# Calculated lattice parameter a and density of crystals of space group I4_1/amd that contain oxygen

The values in the table below are the lattice parameter a and density of 6 crystals of space group I4_1/amd that contain oxygen, calculated with PBEsol+U using SIESTA 5.4.2. I included the mean atomic mass, though it comes from the formula alone and not from the calculations.

| crystal | mean atomic mass (u) | a (Å) | density (g/cm³) |
|---|---|---|---|
| Cu2PbO2 | 73.26 | 5.3856 | 8.321 |
| BaCu2O2 | 59.28 | 5.6711 | 6.073 |
| SrCu2O2 | 49.34 | 5.4017 | 5.697 |
| ZrO2 | 41.07 | 4.0063 | 4.780 |
| CaCu2O2 | 39.83 | 5.1632 | 5.176 |
| TiO2 | 26.62 | 3.8174 | 3.801 |

The lattice parameter a follows the density fairly well, in the sense that crystals whose density is higher mostly have a larger lattice parameter a too. Cu2PbO2 and BaCu2O2 go against the trend. With a density of 8.321 g/cm³, Cu2PbO2 lies above BaCu2O2 at 6.073 g/cm³, while its lattice parameter a is smaller, at 5.3856 Å against 5.6711 Å. Take CaCu2O2 5.1632 Å, SrCu2O2 5.4017 Å, BaCu2O2 5.6711 Å, where one element moves down its group and the rest stay the same. The lattice parameter a goes up at every step. BaCu2O2 comes out with the largest lattice parameter a in the table (5.6711 Å), and TiO2 with the smallest lattice parameter a (3.8174 Å).